## The density and mean nearest-neighbour distance of crystals of space group P-3m1

For 11 crystals of space group P-3m1 we have calculated the density and mean nearest-neighbour distance with SevenNet-0, using SevenNet 0.13.0, and the results are collected in the following table. The mean atomic mass in the table is not a result of the calculations. It follows directly from the formula.

```
crystal     mean atomic mass (u)  density (g/cm³)  mean nearest-neighbour distance (Å)
LuScO3                      53.6             7.42                               2.1722
ZrNb2C3                     52.2             7.25                               2.2755
CoOs                       124.6            16.12                               2.5343
AlNi4As3                    60.8             7.07                               2.4079
CaCd2P2                     65.4             4.75                               2.7132
Na2PtC2                     53.0             4.68                               1.9823
LaY2Al3O9                   36.1             5.68                               2.0131
Ba3SrTa2O9                  67.0             6.92                               2.1981
BaMg2N2                     42.8             4.40                               2.3431
CoPd                        82.7            10.11                               2.5424
Sr2GeTe3                   105.1             5.14                               3.2149
```

Crystals with a larger mean nearest-neighbour distance tend to have a higher mean atomic mass as well, though the rule is not without exceptions. The tendency does not hold for BaMg2N2 and LuScO3. Here the crystal with the larger mean nearest-neighbour distance, BaMg2N2 (2.3431 Å against 2.1722 Å), has the lower mean atomic mass: 42.8 u against 53.6 u.

In mean nearest-neighbour distance, CoOs and CoPd are almost alike, at 2.5343 Å and 2.5424 Å. In mean atomic mass they are not: CoOs has 124.6 u, CoPd has 82.7 u. The largest mean nearest-neighbour distance in the table belongs to Sr2GeTe3 (3.2149 Å), the smallest to Na2PtC2 (1.9823 Å).